For 10 point defects in crystals that contain scandium I give here the maximum shift of a host atom and maximum gap near the Fermi level. The values come from my own calculations with PBE, run in Quantum ESPRESSO.

| crystal | crystal structure | defect | max. shift of a host atom (Å) | max. gap near the Fermi level (eV) |
|---|---|---|---|---|
| Sr2ScNbO6 | I4/m | O vacancy (6-fold site), cell of 29 atoms | 0.0 | 2.507 |
| YScAlN3 | P3m1 | Y-on-Sc antisite, cell of 24 atoms | 0.1 | 0.351 |
| ScAlGa2N4 | P3m1 | Ga-on-Sc antisite, cell of 32 atoms | 0.1 | 2.214 |
| Y2Sc2AlN5 | Cm | N vacancy (next to 1 Al), cell of 29 atoms | 0.1 | 0.326 |
| YSc2In2N5 | R3m | N vacancy (site 5 of 5), cell of 29 atoms | 0.2 | 0.733 |
| YSc2AlN4 | P2 | Y vacancy (site 1 of 2), cell of 31 atoms | 0.2 | 1.312 |
| YSc2N3 | C2/m | Sc interstitial, cell of 25 atoms | 0.4 | 0.643 |
| Sc2AlN3 | P2/m | H interstitial, cell of 25 atoms | 0.4 | 0.539 |
| Ba2ScTaO6 | P4/mmm | Cu interstitial, cell of 31 atoms | 0.5 | 1.236 |
| ScHF2 | P4/mmm | Cu interstitial, cell of 33 atoms | 0.6 | 2.769 |

No crystal here exceeds the maximum shift of a host atom of the Cu interstitial in ScHF2, which is 0.6 Å, and none falls below that of the O vacancy in Sr2ScNbO6, which is 0.0 Å. Between maximum gap near the Fermi level and maximum shift of a host atom there is no evident link in these data.